The table lists the maximum shift of a host atom and density of states near the Fermi level of 15 point defects in crystals that contain carbon. All values were calculated with r2SCAN in the unnamed plane-wave code.

```
crystal	crystal structure	defect	max. shift of a host atom (Å)	DOS within 0.4 eV of the Fermi level (states/eV per atom)
Zr2Ta5C7	C2/m	C vacancy (site 1 of 4), cell of 27 atoms	0.121	0.28
Si4GeC2	R3m	Si vacancy (site 6 of 8), cell of 41 atoms	0.394	0.16
HfTi3CN3	R3m	N vacancy (site 3 of 3), +4.5% biaxial strain in the (0001) plane, cell of 31 atoms	0.090	0.37
La2C3	I-43d	La vacancy, cell of 39 atoms	0.382	0.46
Nb2W2CN3	Pm	N vacancy (site 3 of 3), cell of 23 atoms	0.094	0.28
ZrHfAl4C5	R3m	Al vacancy (site 1 of 4), cell of 32 atoms	0.137	0.25
TiNbCN	R3m	Nb vacancy, cell of 27 atoms	0.145	0.27
Zr3C2	R-3c	C vacancy, cell of 29 atoms	0.106	0.60
Hf3Ti3C2N4	Cm	Ti vacancy (next to 3 C and 3 N), cell of 35 atoms	0.157	0.24
GeC	Imm2	H interstitial, cell of 31 atoms	0.192	0.25
Si3GeC2	Cmc2_1	Ge vacancy, cell of 23 atoms	0.347	0.14
Si5GeC4	Imm2	Si vacancy (next to 2 C), cell of 29 atoms	0.413	0.13
Hf3Nb2C5	R-3m	C vacancy (site 2 of 3), cell of 29 atoms	0.091	0.28
Si2GeC	P3m1	Ge vacancy, cell of 35 atoms	0.516	0.13
Si5C3	P3m1	Si vacancy (site 3 of 5), cell of 31 atoms	0.406	0.10
```

There is a tendency for the density of states near the Fermi level to decrease as the maximum shift of a host atom increases. Compare the La vacancy in La2C3 and the Al vacancy in ZrHfAl4C5. The maximum shift of a host atom is 0.382 Å for the La vacancy in La2C3 and 0.137 Å for the Al vacancy in ZrHfAl4C5. The density of states near the Fermi level of the La vacancy in La2C3, 0.46 states/eV per atom, is nevertheless higher than that of the Al vacancy in ZrHfAl4C5, 0.25 states/eV per atom.

The maximum shift of a host atom ranges from 0.090 Å for the N vacancy in HfTi3CN3 to 0.516 Å for the Ge vacancy in Si2GeC. The 5 crystals that contain silicon have a mean maximum shift of a host atom of 0.415 Å. The others have a mean of 0.151 Å.